Crystals that contain iodine: minimum optical phonon frequency, maximum zone-centre phonon frequency without LO shift and band gap

The minimum optical phonon frequency, maximum zone-centre phonon frequency without LO shift and band gap given here for 13 crystals that contain iodine are computed values. They come from PBEsol calculations carried out with VASP.

| crystal | structure | min. optical phonon at Γ (cm⁻¹) | max. phonon at Γ, no LO shift (cm⁻¹) | band gap (eV) |
|---|---|---|---|---|
| Cs3Rb2I3Br2 | I4/mmm | 12 | 87 | 3.669 |
| BaSrAsI | R3m | 57 | 146 | 1.211 |
| KSr2AsI2 | P-6m2 | 44 | 176 | 0.970 |
| Na2AgI3 | P-3m1 | 40 | 179 | 2.342 |
| Cs2ZrI6 | Fm-3m | 14 | 180 | 1.654 |
| Ca2SbI | R-3m | 52 | 205 | 0.991 |
| SrCaAsI | Pmm2 | 28 | 240 | 0.630 |
| Ca2PI | P3m1 | 61 | 258 | 1.919 |
| KICl2 | R-3m | 19 | 261 | 2.103 |
| CsMgI3 | P6_3/mmc | 17 | 273 | 3.034 |
| Li2CuI3 | P-3m1 | 27 | 317 | 1.624 |
| Hg2IF | I4mm | -39 | 392 | 1.777 |
| RbIO3 | R3m | 81 | 703 | 2.417 |

Within this set, the minimum optical phonon frequency does not follow the band gap in any evident way. Of all crystals listed, Cs3Rb2I3Br2 has the largest band gap (3.669 eV). SrCaAsI has the smallest band gap (0.630 eV).

Some phonon frequencies in the table may be negative. These are imaginary frequencies. Their presence means the structure cannot be stable in the form shown.